# Crystals of space group R3m, calculated formation energy and volume per atom

This table holds calculated formation energy and volume per atom for 8 crystals of space group R3m. The method is MACE-MPA-0, and the program is MACE 0.3.16.

```
crystal     formation energy (eV/atom)  volume per atom (Å³)
SrCaBr2Cl2                      -2.366                 29.93
Zr4N3                           -1.494                 14.05
BaMgSO                          -1.916                 20.34
AlIn3As4                        -0.280                 27.99
Al2B3P5                         -0.190                 14.85
CoAuSi2As2                       0.032                 17.04
ZnGa2O4                         -1.833                 11.12
SrZrHfSnO6                      -3.033                 14.90
```

Of all entries, SrCaBr2Cl2 has the largest volume per atom (29.93 Å³) and ZnGa2O4 the smallest (11.12 Å³). Volume per atom and formation energy are not clearly related in these data. With almost equal volumes per atom, 14.85 Å³ and 14.90 Å³, Al2B3P5 and SrZrHfSnO6 still differ clearly in formation energy: -0.190 eV/atom against -3.033 eV/atom.